**Crystals that contain nitrogen and their calculated band gaps**

For 19 crystals that contain nitrogen, the table gives the band gaps. These are calculated values, obtained with PBEsol0 in VASP. We did not relax the structures with the same method: that step had already been done with r2SCAN. Unlike the other columns, the mean atomic mass needs no calculation of this kind, since the formula alone fixes it.

```
crystal      structure  band gap (eV)  mean atomic mass (u)
AlIn4N5            R3m          1.507                  55.6
AlGa4P4N           R3m          1.544                  44.4
Sc5AlN6         P4/mmm          1.627                  28.0
Sc5InN6         P4/mmm          1.789                  35.3
ScIn3N4           P3m1          2.151                  55.7
YScAlN3           Imm2          2.203                  33.8
Sc3GaN4           C2/m          2.308                  32.6
AlB4P4N            R3m          2.532                  20.8
YScInN3             Cm          2.685                  48.5
YScIn2N4            Cm          2.760                  52.4
InAlN2           P-4m2          2.900                  42.5
YScInN3           Imm2          2.931                  48.5
YScIn4N6            Cm          2.974                  56.4
ScAl2In3N6          Cm          2.985                  44.0
Sc2In2N3F3          C2          3.549                  41.9
Al4Ga3InN8          Cm          4.034                  34.0
YAl4Ga3N8           Cm          4.288                  32.4
Al3InN4          P-43m          4.428                  31.5
Sc3Al3Ga2N8       Cmm2          4.512                  29.2
```

We find no clear connection between the mean atomic mass and the band gap of these crystals. Of all the crystals in the table, Sc3Al3Ga2N8 has the largest band gap, 4.512 eV, and AlIn4N5 the smallest, 1.507 eV.